The table lists the electron affinity and band gap of 10 films with (110) faces, calculated with PBE in SIESTA 5.4.2. All structures had been relaxed with r2SCAN before these calculations.

```
crystal        crystal structure    film  electron affinity (eV)  band gap (eV)
GeO2(110)                 rutile   9.4 Å                   6.076           1.40
AlAs(110)            zinc blende  10.0 Å                   4.355           0.87
Cs2PtBr6(110)              Fm-3m   3.9 Å                   4.304           1.71
GaSb(110)            zinc blende   8.8 Å                   3.773           0.65
Al2AsP(110)               Pmn2_1   6.8 Å                   3.638           1.79
ZrCoSb(110)         half-Heusler   4.3 Å                   3.436           0.17
Sc4InN5(110)              I4/mmm   9.1 Å                   2.754           0.86
Ba2YNbO6(110)              Fm-3m   9.0 Å                   2.630           2.38
MgO(110)             zinc blende  21.2 Å                   2.236           3.00
YN(110)                rock salt  10.3 Å                   1.915           0.54
```

Knowing the electron affinity of a crystal in this table says little about its band gap.